# Table of band gap, effective electron mass and effective hole mass for crystals of space group R3

The table lists the band gap, effective electron mass and effective hole mass of 6 crystals of space group R3, calculated with RPBE in SIESTA. Structures were not relaxed with the method used here but earlier, with PBE. The mean atomic mass follows from the chemical formula alone and did not need any calculation.

```
crystal     mean atomic mass (u)  band gap (eV)  electron mass (mₑ)  hole mass (mₑ)
NaLiNb2O6                     31            3.2               1.440           2.961
NaLiTaNbO6                    40            3.2               1.361           3.247
LuAl2GaO6                     39            3.7               0.364           3.073
Mg2GeSnO6                     34            3.0               0.303           1.971
Al2GaInO6                     33            3.0               0.286           1.838
Zn2GeSnO6                     42            1.8               0.200           2.463
```

On the whole, the effective hole mass is larger where the band gap is larger. Against this tendency, Al2GaInO6 has a larger band gap than Zn2GeSnO6 (3.0 eV against 1.8 eV) and still a smaller effective hole mass (1.838 mₑ against 2.463 mₑ). At the top of the range of effective hole mass is NaLiTaNbO6 with 3.247 mₑ. At the bottom is Al2GaInO6 with 1.838 mₑ. These results say nothing about whether every crystal listed can actually be made. Some are known only on paper.